Listed here are 11 crystals of space group I-42d that contain antimony with their elastic constant C13, lattice parameter a and elastic constant C33. All values were calculated with PET-OMAD-S in UPET 0.3.1.

```
crystal  C13 (GPa)  a (Å)  C33 (GPa)
CuSbN2      122.36  4.715     180.90
ZnSiSb2      38.27  6.031      77.85
Ga2SbP       47.41  5.777      95.27
CdSnSb2      35.23  6.511      61.72
InAlSb2      36.35  6.335      67.95
BeSnSb2      38.85  6.026      69.71
GaInSb2      34.89  6.326      62.77
BSi2Sb       70.13  5.324     142.56
ZnGeSb2      38.55  6.088      71.48
ZnSnSb2      35.29  6.267      64.27
GaAlSb2      35.63  6.133      73.56
```

There is a tendency for the elastic constant C13 to be lower where the lattice parameter a is larger. Compared with ZnSnSb2, InAlSb2 has the larger lattice parameter a (6.335 Å against 6.267 Å), but its elastic constant C13, 36.35 GPa, is higher than the 35.29 GPa of ZnSnSb2. Among these crystals, the largest lattice parameter a belongs to CdSnSb2, at 6.511 Å, and the smallest to CuSbN2, at 4.715 Å. For ZnSiSb2 6.031 Å, ZnGeSb2 6.088 Å, ZnSnSb2 6.267 Å, which differ only in one element taken down a group, the lattice parameter a grows at each step.